# Survey of distance to the site's neighbours and density of states near the Fermi level across point defects in crystals that contain silicon

We consider 19 point defects in crystals that contain silicon. Their distance to the site's neighbours and density of states near the Fermi level were computed in VASP at the PBEsol level and are listed below.

| crystal | crystal structure | defect | mean distance to neighbours (Å) | DOS within 0.4 eV of the Fermi level (states/eV per atom) |
|---|---|---|---|---|
| Si3GeC2 | Imm2 | 10% N | 1.95 | 0.103 |
| VSiC2 | R3m | In-doped, cell of 28 atoms | 2.19 | 0.413 |
| CoNi2Si6 | Immm | Fe-doped, cell of 36 atoms | 2.29 | 0.176 |
| Hf2SiC | Imm2 | 12.5% Sn | 2.37 | 0.618 |
| TaSiC2 | P3m1 | 6.25% As | 2.39 | 0.279 |
| Si2Ge3C | P3m1 | 16.7% Al | 2.43 | 0.159 |
| RuSi | CsCl type | P-doped, cell of 32 atoms | 2.51 | 0.186 |
| LaMn2Si2 | I4/mmm | 25% Sb, −1.5% biaxial strain in the (001) plane | 2.52 | 0.637 |
| Fe2Co6NiSi3 | P-3m1 | 16.7% Ge | 2.58 | 0.861 |
| TiNbSi4 | Amm2 | 12.5% Ge | 2.61 | 0.412 |
| PdPt2IrSi4 | Pm | 6.25% Ge | 2.62 | 0.233 |
| Si3Pb | R3m | 8.33% As | 2.63 | 0.235 |
| NbSiAs | P4/nmm | In-doped, cell of 24 atoms | 2.65 | 0.262 |
| Ti3TaSi4 | Pmmm | W-doped, cell of 32 atoms | 2.74 | 0.596 |
| PtSi | Pnma | 12.5% Sb | 2.76 | 0.288 |
| TiNbSi2 | Immm | 25% As, +0.5% biaxial strain in the (001) plane | 2.80 | 0.525 |
| CaIn2Si2 | P4mm | 25% Pb | 3.19 | 0.218 |
| BaMg2Zn2Si3 | P-4m2 | Cs-doped, cell of 32 atoms | 3.43 | 0.206 |
| SrPtSi | P2_13 | La-doped, cell of 24 atoms | 3.61 | 0.293 |

For these crystals, the distance to the site's neighbours and the density of states near the Fermi level appear to be unrelated. The density of states near the Fermi level reaches its maximum for Fe2Co6NiSi3 with 16.7% Ge and its minimum for Si3GeC2 with 10% N. The two values are 0.861 states/eV per atom and 0.103 states/eV per atom.